# The formation energy, density and mean nearest-neighbour distance of crystals of three elements

The formation energy, density and mean nearest-neighbour distance of 7 crystals of three elements are shown below. They were computed with the unnamed plane-wave code at the HSE06 level. The mean atomic mass comes from the formula alone, not from the calculations.

\begin{tabular}{lrrrrr}
\hline
crystal & structure & formation energy (eV/atom) & mean atomic mass (u) & density (g/cm³) & mean nearest-neighbour distance (Å) \\
\hline
RhIrMo6 & P-4m2 & -0.01 & 109 & 12.04 & 2.537 \\
In2SeS & P4/mmm & -0.43 & 85 & 5.95 & 2.871 \\
Sn5PbS6 & C2/m & -0.38 & 83 & 5.57 & 2.863 \\
ZrHfN2 & R-3m & -1.81 & 74 & 10.54 & 2.258 \\
Sr3SiO & Pnma & -1.36 & 61 & 3.98 & 2.682 \\
ScNbO4 & I4\_1/a & -3.19 & 34 & 5.14 & 1.919 \\
CaMoO4 & I4\_1/a & -2.55 & 33 & 4.22 & 1.879 \\
\hline
\end{tabular}

- The mean atomic mass and the mean nearest-neighbour distance tend to rise together. A higher mean atomic mass usually goes with a larger mean nearest-neighbour distance.
- RhIrMo6 and Sn5PbS6 are an exception. RhIrMo6 has the higher mean atomic mass (109 u against 83 u). Yet its mean nearest-neighbour distance is smaller, at 2.537 Å against 2.863 Å.
- In2SeS has the largest mean nearest-neighbour distance in the table (2.871 Å). The smallest belongs to CaMoO4 (1.879 Å).